# Computed volume per atom and bulk modulus across crystals that contain aluminium

Runs with PET-OMat-S in UPET 0.3.1 give the volume per atom and bulk modulus of 17 crystals that contain aluminium shown below. The calculations do not produce the mean atomic mass. The formula determines it.

| crystal | structure | mean atomic mass (u) | volume per atom (Å³) | bulk modulus (GPa) |
|---|---|---|---|---|
| Al4GaB7N12 | P3m1 | 17.56 | 7.96 | 255.82 |
| Al3WN4 | P2/m | 40.10 | 9.21 | 253.86 |
| AlFe2Re | Heusler | 81.22 | 12.36 | 231.07 |
| VAlC2 | R-3m | 25.49 | 9.27 | 230.71 |
| AlNiCuIr | Pmmm | 85.36 | 12.63 | 194.25 |
| Al8CoNiRh2Ru4 | Cmmm | 58.97 | 13.18 | 182.91 |
| La3MnAl2O9 | P4/mmm | 44.64 | 11.44 | 170.87 |
| Nb3Al | Pm-3n | 76.43 | 17.71 | 143.65 |
| Al5Co3 | Pm | 38.96 | 12.90 | 134.22 |
| TiAl4Mo | Amm2 | 41.96 | 15.53 | 118.35 |
| TiAl4CoNi2 | Pm | 41.51 | 14.21 | 106.59 |
| Al4CuRu | P4/mmm | 45.42 | 16.64 | 104.13 |
| AlGaB4As6 | Cm | 49.12 | 16.89 | 99.88 |
| AlB2Sb3 | I-4m2 | 68.98 | 22.06 | 73.20 |
| Al6AuSn | P4/mmm | 59.70 | 18.11 | 67.65 |
| Al5Sb4P | Imm2 | 65.29 | 28.04 | 53.14 |
| Al2Ga3In3Sb8 | P3m1 | 98.85 | 32.51 | 41.32 |

A larger volume per atom mostly comes with a lower bulk modulus. Compare Nb3Al with TiAl4CoNi2: the volume per atom of Nb3Al is larger at 17.71 Å³ (against 14.21 Å³), but its bulk modulus of 143.65 GPa is higher than the 106.59 GPa of TiAl4CoNi2. The highest bulk modulus belongs to Al4GaB7N12 (255.82 GPa), the lowest to Al2Ga3In3Sb8 (41.32 GPa).